### Films with (001) faces and their calculated electron affinity and ionisation energy

The electron affinity and ionisation energy of the 6 films with (001) faces in the following table are calculated values, obtained with vdW-DF-cx as implemented in VASP. Before these calculations, all structures were relaxed with PBEsol.

```
crystal	crystal structure	film	electron affinity (eV)	ionisation energy (eV)
SnO2(001)	rutile	4.8 Å	5.80	6.3
La5Bi5S2O18(001)	–	10 Å, S at the surface	5.65	5.9
La5Bi5Se2O18(001)	–	10 Å, Se at the surface	5.59	5.7
SnSiO4(001)	P-42_1m	11.9 Å	5.24	5.3
ZrTiO4(001)	P2/c	10.2 Å	3.91	6.2
PbTe(001)	rock salt	16.1 Å	3.86	4.6
```

The ionisation energy and the electron affinity tend to rise together: where the ionisation energy is higher, the electron affinity is mostly larger too. The tendency does not hold for every pair. ZrTiO4(001) has the higher ionisation energy (6.2 eV against 5.7 eV for La5Bi5Se2O18(001)), yet its electron affinity of 3.91 eV is smaller than that of La5Bi5Se2O18(001), at 5.59 eV. The ionisation energy is highest for SnO2(001), at 6.3 eV, and lowest for PbTe(001), at 4.6 eV.